For 8 crystals of space group P4/mmm, the Poisson's ratio, minimum direct gap and mean nearest-neighbour distance were calculated with PBEsol in Quantum ESPRESSO. The results are listed in the table below.

```
crystal    Poisson's ratio  minimum direct gap (eV)  mean nearest-neighbour distance (Å)
SrCaF4                0.30                     6.93                                2.396
KLaTi2O6              0.26                     2.05                                2.090
Rb2IBr                0.29                     3.92                                3.544
Sr2SO                 0.23                     2.10                                2.813
Rb4HCl3               0.27                     3.45                                3.157
BaHf2PbO6             0.27                     3.57                                2.233
K2IBr                 0.28                     4.04                                3.388
Sr2SeS                0.23                     2.15                                3.043
```

There is a general tendency for the minimum direct gap to be larger where the Poisson's ratio is higher. KLaTi2O6 and Sr2SeS run against this tendency. Although the Poisson's ratio of KLaTi2O6 is higher, 0.26 as against 0.23, its minimum direct gap (2.05 eV) is smaller than that of Sr2SeS (2.15 eV).